## Summary of calculated formation energy, density and mean nearest-neighbour distance in crystals of space group P6_3/mmc

Here we summarize LDA calculations in GPAW 26.7.0 of the formation energy, density and mean nearest-neighbour distance for 11 crystals of space group P6_3/mmc. Unlike the other columns, the mean atomic mass is taken from the formula rather than calculated.

| crystal | formation energy (eV/atom) | density (g/cm³) | mean nearest-neighbour distance (Å) | mean atomic mass (u) |
|---|---|---|---|---|
| BaCO3 | -2.4728 | 5.03 | 1.571 | 39.47 |
| GaBiO3 | -1.6993 | 8.22 | 2.022 | 65.34 |
| ScInO3 | -2.8372 | 5.61 | 2.056 | 41.55 |
| TiClF | -2.1239 | 3.10 | 2.070 | 34.10 |
| NaNbO2 | -2.6169 | 5.89 | 2.157 | 36.97 |
| ScTaN2 | -2.0956 | 10.26 | 2.175 | 63.48 |
| Ni2Si | -0.5866 | 7.77 | 2.290 | 48.49 |
| ZrBeSi | -0.8117 | 5.10 | 2.343 | 42.77 |
| InNi2 | -0.0780 | 9.93 | 2.464 | 77.40 |
| HfS2 | -1.4950 | 6.59 | 2.529 | 80.87 |
| AlInSe3 | -0.5612 | 5.38 | 2.530 | 75.74 |

As a rule, the formation energy is higher where the mean nearest-neighbour distance is larger, with some exceptions. The trend does not hold for NaNbO2 and GaBiO3. With 2.157 Å against 2.022 Å, NaNbO2 has the larger mean nearest-neighbour distance, and still its formation energy, at -2.6169 eV/atom, is lower than that of GaBiO3, at -1.6993 eV/atom. The formation energy spans from -2.8372 eV/atom for ScInO3 to -0.0780 eV/atom for InNi2.

Keep in mind that LDA typically underestimates volumes by a small amount, so the densities are slightly too high.